For 7 point defects in crystals that contain barium, maximum atomic spin moment and gap between filled and empty levels were computed at the HSE06 level using VASP and are summarized in the table. All structures had been relaxed with PBE prior to these calculations.

```
crystal	crystal structure	defect	max. spin moment of an atom (μB)	gap between filled and empty levels (eV)
Ba2ZrTiO6	Fm-3m	16.7% N	0.6	0.000
Ba2TeO	C2/m	Te vacancy, +0.75% biaxial strain in the (11-20) plane, cell of 35 atoms	0.0	0.000
BaSrTi2O6	Cm	16.7% N	0.6	0.000
Ba2SrTi3O9	Pmm2	Ba vacancy, cell of 29 atoms	0.4	0.243
Ba3HfTi2O9	Pmm2	V-doped, cell of 30 atoms	1.0	2.644
BaO2	I4/mmm	25% Cl	0.7	0.091
BaTiO3	Amm2	Fe-doped, cell of 30 atoms	3.5	1.629
```

Crystals with a larger maximum atomic spin moment tend to have a larger gap between filled and empty levels. Compared with the Ba vacancy in Ba2SrTi3O9, Ba2ZrTiO6 with 16.7% N has a larger maximum atomic spin moment (0.6 μB against 0.4 μB), while its gap between filled and empty levels is smaller (0.000 eV against 0.243 eV).